Calculated values (PBEsol, the unnamed code) of the shear modulus and transverse speed of sound are listed for 9 crystals that contain tin.

| crystal | shear modulus (GPa) | transverse speed of sound (km/s) |
|---|---|---|
| Ge2SnN4 (R3m) | 125.10 | 4.27 |
| Ge2SnC3 (Imm2) | 124.17 | 4.43 |
| SiGeSn2O8 (P2/m) | 115.30 | 4.30 |
| SiGeSnN4 (P2_1/m) | 60.36 | 3.47 |
| Si9GeSn2 (P31m) | 46.80 | 3.66 |
| Ge3Sn (P-4m2) | 36.00 | 2.57 |
| V12AlSn3 (Fm-3) | 27.54 | 1.96 |
| BaCuSn3 (I4mm) | 25.64 | 1.90 |
| SiSn4 (R-3m) | 24.16 | 2.14 |

- The transverse speed of sound tends to be higher where the shear modulus is higher.
- This does not hold for Ge2SnN4 and Ge2SnC3. The shear modulus of Ge2SnN4, 125.10 GPa, exceeds the 124.17 GPa of Ge2SnC3, but the transverse speed of sound of Ge2SnN4 is lower: 4.27 km/s against 4.43 km/s.
- For the 6 crystals that contain germanium, the transverse speed of sound averages 3.78 km/s. For the remaining crystals it averages 2.00 km/s.